Calculations with PBEsol in GPAW have now been completed for 14 crystals that contain bromine, and the table presents the resulting density of states near the Fermi level and formation energy. It should be stated that the mean atomic mass follows from the formula alone and is not a calculated quantity.

```
crystal,structure,mean atomic mass (u),DOS within 0.2 eV of the Fermi level (states/eV per atom),formation energy (eV/atom)
VMnBi2Br2,Pm,113.9,0.675,-0.1497
AgHgBrCl,P3m1,106.0,0.848,-0.2407
Ni2PBr,P-6m2,57.1,0.893,-0.2499
RbAu3IBrCl2,P4/mmm,119.3,0.254,-0.2643
TlSbPBr,R3m,109.3,0.133,-0.2906
Na4Sb3Br3,Cm,69.7,0.297,-0.7991
Mg2SnPBr3,P4/mmm,62.6,0.144,-0.9119
Rb4Sb3Br3,Cm,94.7,0.433,-0.9601
Ba2Hf2Bi3Br3,P-6m2,149.8,0.392,-0.9857
Cs2WI3Br3,R3m,118.9,1.148,-1.0675
Cs2PbI5Br,I4mm,131.9,0.333,-1.0949
BaBiS2Br,I4mm,98.1,0.228,-1.1460
Rb2OsBr3Cl3,Fmm2,78.6,0.570,-1.1542
Y2PBrCl2,Pmmm,59.9,0.259,-1.7423
```

Among all entries, the density of states near the Fermi level is highest for Cs2WI3Br3, with 1.148 states/eV per atom, and lowest for TlSbPBr, with 0.133 states/eV per atom. The values of density of states near the Fermi level and formation energy do not appear to be related in any systematic way here.